### How crystals that contain nickel compare: density and volume per atom

The unnamed code was used to compute the density and volume per atom of 10 crystals that contain nickel with PBEsol. The table collects the results. The mean atomic mass is bookkeeping. It follows from the formula of each crystal.

```
crystal,density (g/cm³),volume per atom (Å³),mean atomic mass (u)
LaNi2B2C (I4/mmm),7.1,11.4,48.3
Ti2Ni (I4/mcm),6.0,14.4,51.5
MnFe3CoNi3 (Amm2),8.5,11.2,57.2
MnFe2Co3Ni6 (Pmm2),9.0,10.6,58.0
MnCoNi6 (P4/mmm),9.1,10.6,58.3
AlNi6Sb (Pmm2),8.9,11.7,62.6
Mn2CoNi12Pt (I4/mmm),10.1,11.0,66.8
Ni3Ru5Si2Ge2 (Pm),9.8,12.5,73.6
Co10NiPd5 (Pm),10.3,11.9,73.8
Ni5AgAu7Sn3 (Amm2),14.0,15.8,133.5
```

Sort the crystals by mean atomic mass, and the density mostly climbs along with it. Not every crystal fits. Ti2Ni has a higher mean atomic mass than LaNi2B2C, 51.5 u against 48.3 u. Yet its density is lower, 6.0 g/cm³ against 7.1 g/cm³. In Ti2Ni, the atoms are heavier than in LaNi2B2C. On that basis alone, Ti2Ni would be the denser material. But its atoms spread out over 14.4 Å³ each, against 11.4 Å³ in LaNi2B2C. So Ti2Ni is less dense. At the top for density stands Ni5AgAu7Sn3, with 14.0 g/cm³. At the bottom stands Ti2Ni, with 6.0 g/cm³.